## Crystals of space group I-4 that contain selenium: lattice parameter a and minimum optical phonon frequency

For each of 7 crystals of space group I-4 that contain selenium, the table shows the lattice parameter a and minimum optical phonon frequency. These are calculated values (HSE06, the unnamed code).

```
crystal     a (Å)  min. optical phonon at Γ (cm⁻¹)
LiAl2AgSe4   5.94                               51
AlGaCu2Se4   5.64                               63
GeSnSe4      6.13                               48
LiAgB2Se4    5.71                               60
AlGaSe5      7.43                               76
MgAg2GeSe4   6.04                               27
InAgGeSe4    5.86                               47
```

By minimum optical phonon frequency, AlGaSe5 comes out on top with 76 cm⁻¹ and MgAg2GeSe4 at the bottom with 27 cm⁻¹. Sorting by minimum optical phonon frequency leaves the lattice parameter a scattered without a visible pattern.